### Calculated gap between filled and empty levels and maximum atomic spin moment of point defects in crystals that contain nitrogen

The gap between filled and empty levels and maximum atomic spin moment of 8 point defects in crystals that contain nitrogen appear in the table that follows. They come from calculations with HSE03, carried out in VASP 6.6.1. Before these calculations were made, each structure was relaxed using PBEsol.

```json
[
  {"crystal": "SiGe5N8", "crystal structure": "Pm", "defect": "Ge vacancy (site 4 of 5), cell of 27 atoms", "gap between filled and empty levels (eV)": 0.66, "max. spin moment of an atom (μB)": 0.625},
  {"crystal": "SiGeN2O", "crystal structure": "P2_1", "defect": "16.7% B", "gap between filled and empty levels (eV)": 0.58, "max. spin moment of an atom (μB)": 0.413},
  {"crystal": "Si2GeN4", "crystal structure": "Pm", "defect": "C-doped, cell of 28 atoms", "gap between filled and empty levels (eV)": 1.87, "max. spin moment of an atom (μB)": 0.382},
  {"crystal": "Al5GaN6", "crystal structure": "P3m1", "defect": "C-doped, cell of 48 atoms", "gap between filled and empty levels (eV)": 0.00, "max. spin moment of an atom (μB)": 0.349},
  {"crystal": "Y2AlN3", "crystal structure": "R3", "defect": "N vacancy (next to 1 Al and 3 Y), cell of 23 atoms", "gap between filled and empty levels (eV)": 0.32, "max. spin moment of an atom (μB)": 0.180},
  {"crystal": "SiGe2Sn3N8", "crystal structure": "C2/m", "defect": "In-doped, cell of 28 atoms", "gap between filled and empty levels (eV)": 0.00, "max. spin moment of an atom (μB)": 0.153},
  {"crystal": "ScAl3N4", "crystal structure": "P3m1", "defect": "Si-doped, cell of 32 atoms", "gap between filled and empty levels (eV)": 0.00, "max. spin moment of an atom (μB)": 0.139},
  {"crystal": "Si3N4", "crystal structure": "I-43d", "defect": "B-doped, cell of 28 atoms", "gap between filled and empty levels (eV)": 0.00, "max. spin moment of an atom (μB)": 0.088}
]
```

Splitting the table, the mean gap between filled and empty levels is 0.78 eV for the 4 crystals that contain germanium and 0.08 eV for the remaining ones. Crystals with a larger maximum atomic spin moment tend, on the whole, to have a larger gap between filled and empty levels as well. Compare the Ge vacancy in SiGe5N8 with C-doped Si2GeN4: the Ge vacancy in SiGe5N8 has the larger maximum atomic spin moment, 0.625 μB as against 0.382 μB, and yet its gap between filled and empty levels (0.66 eV) is smaller than that of C-doped Si2GeN4 (1.87 eV).